The change in volume per atom and distance to the site's neighbours of point defects in crystals that contain selenium

The table lists the change in volume per atom and distance to the site's neighbours of 11 point defects in crystals that contain selenium, calculated with MACE-MPA-0 in MACE.

| crystal | crystal structure | defect | change in volume (%) | mean distance to neighbours (Å) |
|---|---|---|---|---|
| TlNi2Se2 | I4/mmm | Cl-doped, cell of 25 atoms | 6.0 | 3.097 |
| KNaLi2Se2 | P4mm | Sb-doped, cell of 24 atoms | 4.7 | 2.863 |
| BeCdHgSe3 | P3m1 | Al-doped, cell of 24 atoms | 3.2 | 2.542 |
| LiGaSe2 | P-4m2 | Na-doped, cell of 32 atoms | 2.2 | 2.728 |
| Mg3TeSeS | Imm2 | As-doped, cell of 30 atoms | 2.1 | 2.551 |
| ZnSe | zinc blende | Li-doped, cell of 32 atoms | 0.8 | 2.519 |
| Mg2CdSe3 | Cc | As-doped, cell of 36 atoms | 0.8 | 2.553 |
| BeCd5Se3S3 | P3m1 | Cl-doped, cell of 48 atoms | 0.4 | 2.802 |
| Zn4Se3S | Cm | 16.7% As | 0.4 | 2.429 |
| PbSe | rock salt | As-doped, cell of 32 atoms | -0.6 | 3.027 |
| Zn4BeTe4Se | R3m | Al-doped, cell of 30 atoms | -0.7 | 2.637 |

Of the crystals listed, Cl-doped TlNi2Se2 has the largest distance to the site's neighbours, at 3.097 Å, and Zn4Se3S with 16.7% As the smallest distance to the site's neighbours, at 2.429 Å. The values of distance to the site's neighbours and change in volume per atom in the table appear unrelated.